Here we look at 10 crystals that contain chlorine. For each one, the table gives the maximum zone-centre phonon frequency without LO shift, density, band gap and minimum optical phonon frequency, calculated with PBEsol using VASP.

<table>
<tr><th>crystal</th><th>structure</th><th>max. phonon at Γ, no LO shift (cm⁻¹)</th><th>density (g/cm³)</th><th>band gap (eV)</th><th>min. optical phonon at Γ (cm⁻¹)</th></tr>
<tr><td>SnPbSbCl</td><td>R3m</td><td>132.8</td><td>6.758</td><td>0.00</td><td>58.2</td></tr>
<tr><td>K2BrCl</td><td>R-3m</td><td>148.2</td><td>2.451</td><td>4.50</td><td>85.0</td></tr>
<tr><td>CsSr2AsCl2</td><td>P-6m2</td><td>184.3</td><td>3.783</td><td>0.48</td><td>34.0</td></tr>
<tr><td>K2ClF</td><td>P4/mmm</td><td>219.8</td><td>2.144</td><td>5.09</td><td>−78.5</td></tr>
<tr><td>LiCuCl2</td><td>P4/mmm</td><td>246.2</td><td>3.702</td><td>1.36</td><td>−144.9</td></tr>
<tr><td>SnClF</td><td>P4/nmm</td><td>282.9</td><td>5.050</td><td>2.27</td><td>−44.3</td></tr>
<tr><td>CsRbNaYCl6</td><td>F-43m</td><td>289.8</td><td>3.022</td><td>5.06</td><td>−38.4</td></tr>
<tr><td>Tl2AgBiCl6</td><td>Fm-3m</td><td>293.7</td><td>5.331</td><td>1.51</td><td>−70.4</td></tr>
<tr><td>LuBi2ClO4</td><td>P4/mmm</td><td>541.9</td><td>8.944</td><td>1.09</td><td>57.4</td></tr>
<tr><td>Na2BH4ClO4</td><td>P4/nmm</td><td>3527.3</td><td>2.136</td><td>4.64</td><td>113.5</td></tr>
</table>

There is a tendency here: a larger band gap usually goes along with a lower density. SnClF and LiCuCl2 go against this. With 2.27 eV, SnClF has the larger band gap (for LiCuCl2 it is 1.36 eV), but the density of SnClF, 5.050 g/cm³, is higher than that of LiCuCl2, 3.702 g/cm³. The density runs from 2.136 g/cm³ for Na2BH4ClO4 up to 8.944 g/cm³ for LuBi2ClO4. Phonon tables like this one list imaginary frequencies as negative values. Whenever one appears, the structure is not stable in this form.